## Calculated density of states near the Fermi level and work function for films with (10-11) faces that contain boron

The table below lists the density of states near the Fermi level and work function of 6 films with (10-11) faces that contain boron, calculated with HSE06 in the unnamed plane-wave code. These calculations start from structures relaxed with r2SCAN.

```
crystal      crystal structure    film  DOS within 0.2 eV of the Fermi level (states/eV per atom)  work function (eV)
VB2(10-11)              P6/mmm   7.8 Å                                                      0.176                4.45
AlB2(10-11)             P6/mmm   6.1 Å                                                      0.201                4.52
HfB2(10-11)             P6/mmm  14.9 Å                                                      0.143                4.31
TiB2(10-11)             P6/mmm  12.1 Å                                                      0.179                4.55
ZrB2(10-11)             P6/mmm   8.6 Å                                                      0.164                4.22
MgB2(10-11)             P6/mmm  12.7 Å                                                      0.170                3.42
```

Crystals with a larger work function tend to have a higher density of states near the Fermi level as well. Compare HfB2(10-11) and MgB2(10-11): the work function is 4.31 eV for HfB2(10-11) and 3.42 eV for MgB2(10-11), so HfB2(10-11) has the larger work function. Its density of states near the Fermi level, however, is lower: 0.143 states/eV per atom against 0.170 states/eV per atom. Of all entries, TiB2(10-11) has the largest work function (4.55 eV) and MgB2(10-11) the smallest (3.42 eV).